Calculated density and formation energy for crystals that contain indium

Below you'll find density and formation energy for 11 crystals that contain indium. These are calculated values (PET-OMAD-S+D3(BJ), run in UPET 0.3.1).

| crystal | density (g/cm³) | formation energy (eV/atom) |
|---|---|---|
| ScGa2In3N6 (C2/m) | 7.658 | -0.393 |
| InAlN2 (R-3m) | 6.947 | -0.606 |
| GaIn2N3 (P3m1) | 6.811 | -0.205 |
| AlIn2N3 (P3m1) | 6.111 | -0.462 |
| InAlN2 (Pna2_1) | 5.641 | -0.809 |
| InAlN2 (Pmc2_1) | 5.623 | -0.787 |
| AlGa3In2As6 (P31m) | 5.334 | -0.217 |
| InAlSb2 (R3m) | 5.223 | 0.002 |
| Ga4In4As3P5 (Amm2) | 5.059 | -0.219 |
| Al2InAs3 (P3m1) | 4.565 | -0.262 |
| ScAl4InN6 (Cm) | 4.216 | -1.309 |

ScGa2In3N6 has the highest density in the table (7.658 g/cm³), and ScAl4InN6 has the lowest density (4.216 g/cm³). The density and the formation energy don't appear to be related in any obvious way here.